## Values of band gaps in crystals that contain indium

What follows is a table of band gaps for 12 crystals that contain indium, computed with LDA in SIESTA. The structures were not relaxed with the same method. That step had been done with r2SCAN+D3(BJ) beforehand. The mean atomic mass is not a result of the calculations. It follows directly from the formula.

| crystal | structure | band gap (eV) | mean atomic mass (u) |
|---|---|---|---|
| InSe | C2/m | 0.94 | 96.9 |
| GaInS2 | P3m1 | 0.92 | 62.2 |
| GaIn3Te4 | Pm | 0.15 | 115.6 |
| InTe | P6_3/mmc | 0.21 | 121.2 |
| In2Te3 | R-3m | 0.00 | 122.5 |
| Ga3InSe4 | Cm | 0.55 | 80.0 |
| In2TeSe | Cm | 0.16 | 109.1 |
| GaIn3Se4 | P3m1 | 0.22 | 91.3 |
| InB7P8 | Pmm2 | 0.00 | 27.4 |
| Al2InB3N6 | P-6m2 | 0.00 | 23.8 |
| InBiTe2S | R3m | 0.00 | 122.2 |
| GaIn3S4 | Cm | 0.70 | 67.8 |

Among the 5 crystals that contain tellurium, the band gap averages 0.10 eV, while the other crystals average 0.48 eV. Knowing the mean atomic mass of a crystal here tells you little about its band gap.